### Distance to the site's neighbours and change in volume per atom of point defects in crystals that contain arsenic

For 10 point defects in crystals that contain arsenic, we worked out the distance to the site's neighbours and change in volume per atom. The method was PET-MAD-S 1.6+D3(BJ), and the program was UPET. The table shows the values.

\begin{tabular}{lrrrr}
\hline
crystal & crystal structure & defect & mean distance to neighbours (Å) & change in volume (\%) \\
\hline
GaInAs2 & R3m & Si-doped, +0.8\% biaxial strain in the (0001) plane, cell of 28 atoms & 2.46 & -0.1 \\
AlInAsP & R3m & Sn-doped, −1.5\% biaxial strain in the (0001) plane, cell of 28 atoms & 2.54 & 0.1 \\
Ga5As3P2 & R3m & S-doped, cell of 40 atoms & 2.49 & 0.5 \\
Al2GaAs2P & P3m1 & S-doped, cell of 24 atoms & 2.44 & -0.9 \\
Ga2AsP & Pm & C-doped, cell of 24 atoms & 2.04 & -4.9 \\
Al3Sb2As & P3m1 & 25\% Ge & 2.52 & -3.2 \\
Ga3As2P & Imm2 & N-doped, cell of 30 atoms & 2.04 & -3.6 \\
Ga2In4As3P3 & P3m1 & 16.7\% Se & 2.57 & 2.2 \\
Al4Ga3As5P2 & Cm & 12.5\% Sn & 2.58 & 1.8 \\
ZnGeAs2 & I-42d & 25\% Cu & 2.35 & -1.5 \\
\hline
\end{tabular}

There is a trend in the table. Crystals with a larger distance to the site's neighbours tend to have a larger change in volume per atom. Compare Al3Sb2As with 25% Ge with Si-doped GaInAs2. The distance to the site's neighbours is larger for Al3Sb2As with 25% Ge (2.52 Å) than for Si-doped GaInAs2 (2.46 Å). But the change in volume per atom of Al3Sb2As with 25% Ge (-3.2 %) is smaller than that of Si-doped GaInAs2 (-0.1 %). Of the crystals in the table, 4 contain aluminium. On average, their distance to the site's neighbours is 2.52 Å. For the remaining ones it is 2.33 Å.